**Point defects in crystals that contain gallium and their change in volume per atom and distance to the site's neighbours**

The table holds calculated change in volume per atom and distance to the site's neighbours. It covers 14 point defects in crystals that contain gallium. The calculations used SevenNet-l3i5 in SevenNet.

```json
[
  {"crystal": "YGaO3", "crystal structure": "P6_3cm", "defect": "S-doped, cell of 30 atoms", "change in volume (%)": 4.2, "mean distance to neighbours (Å)": 2.2125},
  {"crystal": "ZnGaTlO4", "crystal structure": "R3m", "defect": "Cl-doped, cell of 28 atoms", "change in volume (%)": 4.0, "mean distance to neighbours (Å)": 2.3066},
  {"crystal": "ThGa2", "crystal structure": "I4_1/amd", "defect": "12.5% In, +1.6% biaxial strain in the (001) plane", "change in volume (%)": 2.6, "mean distance to neighbours (Å)": 2.5890},
  {"crystal": "GaCuSe2", "crystal structure": "I-42d", "defect": "Tl-doped, cell of 32 atoms", "change in volume (%)": 2.0, "mean distance to neighbours (Å)": 2.6986},
  {"crystal": "GaP", "crystal structure": "wurtzite", "defect": "Sn-doped, cell of 36 atoms", "change in volume (%)": 1.9, "mean distance to neighbours (Å)": 2.5889},
  {"crystal": "GaAlN2", "crystal structure": "P3m1", "defect": "Mg-doped, cell of 32 atoms", "change in volume (%)": 1.9, "mean distance to neighbours (Å)": 2.0503},
  {"crystal": "Al4Ga3P7", "crystal structure": "R3m", "defect": "Pb-doped, cell of 42 atoms", "change in volume (%)": 1.8, "mean distance to neighbours (Å)": 2.6342},
  {"crystal": "AlGa5P6", "crystal structure": "P3m1", "defect": "6.67% Sn", "change in volume (%)": 1.5, "mean distance to neighbours (Å)": 2.5351},
  {"crystal": "GaInAsP", "crystal structure": "Cm", "defect": "Si-doped, cell of 32 atoms", "change in volume (%)": 0.7, "mean distance to neighbours (Å)": 2.5143},
  {"crystal": "AlGa2InSb4", "crystal structure": "Pm", "defect": "6.25% Te", "change in volume (%)": 0.3, "mean distance to neighbours (Å)": 2.8411},
  {"crystal": "AlGa2In3As6", "crystal structure": "P-4m2", "defect": "Ge-doped, cell of 24 atoms", "change in volume (%)": 0.2, "mean distance to neighbours (Å)": 2.5662},
  {"crystal": "Ga2In3As3P2", "crystal structure": "R3m", "defect": "11.1% Si", "change in volume (%)": -0.1, "mean distance to neighbours (Å)": 2.5121},
  {"crystal": "GaCd2AgTe4", "crystal structure": "I-42m", "defect": "Al-doped, cell of 32 atoms", "change in volume (%)": -0.2, "mean distance to neighbours (Å)": 2.6627},
  {"crystal": "Al2GaAsP2", "crystal structure": "P3m1", "defect": "Zn-doped, cell of 24 atoms", "change in volume (%)": -0.5, "mean distance to neighbours (Å)": 2.4263}
]
```

- The largest distance to the site's neighbours belongs to AlGa2InSb4 with 6.25% Te, at 2.8411 Å. The smallest distance to the site's neighbours belongs to Mg-doped GaAlN2, at 2.0503 Å.
- There is no clear link between the distance to the site's neighbours and the change in volume per atom in these data.
- A close distance to the site's neighbours does not imply a close change in volume per atom. For Pb-doped Al4Ga3P7 the values are 2.6342 Å and 1.8 %. For Al-doped GaCd2AgTe4 they are 2.6627 Å and -0.2 %.